This table gives the lattice parameter a and band gap of 6 crystals of space group Pmc2_1. The values come from PBE+D3 calculations run in CP2K. The mean atomic mass follows directly from the formula of each crystal.

```
crystal  mean atomic mass (u)   a (Å)  band gap (eV)
TeO2                    53.20  5.4718          2.658
SO2                     21.35  4.8731          4.053
AgBiO2                  87.21  4.6310          0.634
SeO2                    36.99  5.2029          3.368
GaInAsP                 72.61  4.1073          0.333
GaInAs2                 83.60  4.1799          0.000
```

TeO2 has the largest lattice parameter a, with 5.4718 Å. GaInAsP has the smallest, with 4.1073 Å. Crystals with a larger lattice parameter a mostly have a larger band gap as well. This is a tendency, and exceptions occur. TeO2 and SO2 go against this tendency. TeO2 has the larger lattice parameter a of the two (5.4718 Å against 4.8731 Å). Yet its band gap is smaller (2.658 eV against 4.053 eV). In the series SO2 4.8731 Å, SeO2 5.2029 Å, TeO2 5.4718 Å, only one element changes, moving down its group. The lattice parameter a increases every time.